## Status of the band gap, surface energy and mean nearest-neighbour distance calculations for films with (100) faces that contain iodine

So far I have finished 6 films with (100) faces that contain iodine. The table shows their band gap, surface energy and mean nearest-neighbour distance, all calculated with PBEsol in VASP.

| crystal | crystal structure | film | band gap (eV) | surface energy (J/m²) | mean nearest-neighbour distance (Å) |
|---|---|---|---|---|---|
| FeBiI(100) | Pmn2_1 | 9.3 Å | 0.000 | 0.529 | 2.54 |
| Cu2IN(100) | C2 | 9.4 Å | 0.000 | 0.343 | 1.98 |
| Au4IN(100) | I-4m2 | 10.8 Å | 0.000 | 0.597 | 2.18 |
| InAg2IN2(100) | I-4m2 | 4.3 Å | 0.000 | 0.629 | 2.23 |
| MgScSe2I(100) | I-4m2 | 8.5 Å | 0.791 | 0.314 | 2.63 |
| KIO3(100) | P2_1/m | 8.3 Å | 3.505 | 0.269 | 2.00 |

As far as I can see, the band gap tends to run against the surface energy: where the surface energy is higher, the band gap is usually smaller. The mean surface energy differs between the two groups, at 0.523 J/m² for the 3 crystals that contain nitrogen and 0.371 J/m² for all others.